This table holds calculated values for 14 crystals that contain palladium. It gives their degree of spin polarisation near the Fermi level, mean nearest-neighbour distance, formation energy and net spin moment per atom. PBEsol in VASP was used.

\begin{tabular}{lrrrr}
\hline
crystal & degree of spin polarisation (\%) & mean nearest-neighbour distance (Å) & formation energy (eV/atom) & net moment per atom (μB) \\
\hline
Co3Pd2RuSi3 (Amm2) & 30.2 & 2.3076 & -0.51 & 0.234 \\
VPd3Pt2Si3 (Pm) & 12.9 & 2.4337 & -0.63 & 0.264 \\
Ni5Pd2Pt (Cmmm) & 71.6 & 2.5394 & 0.01 & 0.554 \\
Ni3Pd (Imm2) & 82.7 & 2.4932 & 0.08 & 0.557 \\
ZnCo3Au3Pd (P4mm) & 73.5 & 2.6482 & 0.09 & 0.683 \\
CoNiPd2 (Pmm2) & 72.9 & 2.5023 & 0.05 & 0.795 \\
CoNi2Pd (P2/m) & 78.0 & 2.5314 & 0.08 & 0.855 \\
Co4Ni5Pd (P4/m) & 78.8 & 2.4046 & 0.11 & 1.046 \\
Fe3Pd5 (Pm) & 53.0 & 2.5735 & -0.01 & 1.280 \\
Mn2PdSe2S (P3m1) & 55.2 & 2.5033 & -0.30 & 1.329 \\
Co3Pd (Pmmm) & 72.2 & 2.4163 & 0.06 & 1.367 \\
Co5Pd (P4/mmm) & 72.9 & 2.4416 & 0.06 & 1.418 \\
FePd (WC type) & 68.4 & 2.6349 & 0.05 & 1.556 \\
Fe6CoPd (Amm2) & 53.8 & 2.4447 & 0.05 & 2.236 \\
\hline
\end{tabular}

The mean nearest-neighbour distance varies without a clear pattern as the net spin moment per atom changes. The largest value of the mean nearest-neighbour distance is 2.6482 Å, for ZnCo3Au3Pd. The smallest is 2.3076 Å, for Co3Pd2RuSi3.